**The maximum shift of a host atom and outward shift of the neighbours of phosphorus vacancies compared**

Here we look at 10 phosphorus vacancies. Their maximum shift of a host atom and outward shift of the neighbours, given in the table, come from calculations with PBEsol carried out in the unnamed plane-wave code.

```
crystal,crystal structure,defect,max. shift of a host atom (Å),mean outward shift of neighbours (Å)
In5Sb2P3,R3m,"P vacancy (site 3 of 3), cell of 29 atoms",0.489,-0.296
GaIn6P7,R3m,"P vacancy (site 1 of 7), cell of 41 atoms",0.382,-0.316
In3SbAsP,Imm2,"P vacancy, cell of 29 atoms",0.614,-0.322
AlGaIn2As2P2,Cm,"P vacancy (next to 1 Al, 2 Ga and 1 In), cell of 31 atoms",0.828,-0.092
Al2In3P5,Imm2,"P vacancy (site 1 of 3), cell of 29 atoms",0.495,-0.221
K4ZnP2,R-3m,"P vacancy, +1% biaxial strain in the (0001) plane, cell of 27 atoms",0.384,-0.384
Cd2Sn2Sb3P,C2,"P vacancy, cell of 31 atoms",0.673,-0.451
HgP4,P2_1/c,"P vacancy (next to 2 P), cell of 39 atoms",0.811,-0.249
NbP,I4_1md,"P vacancy, +1% biaxial strain in the (001) plane, cell of 35 atoms",0.056,0.014
B3Sb2P,P3m1,"P vacancy, +1% biaxial strain in the (0001) plane, cell of 53 atoms",0.443,0.318
```

In this set of crystals, knowing the outward shift of the neighbours tells us little about the maximum shift of a host atom. The maximum shift of a host atom ranges from 0.056 Å for the P vacancy in NbP up to 0.828 Å for the P vacancy in AlGaIn2As2P2.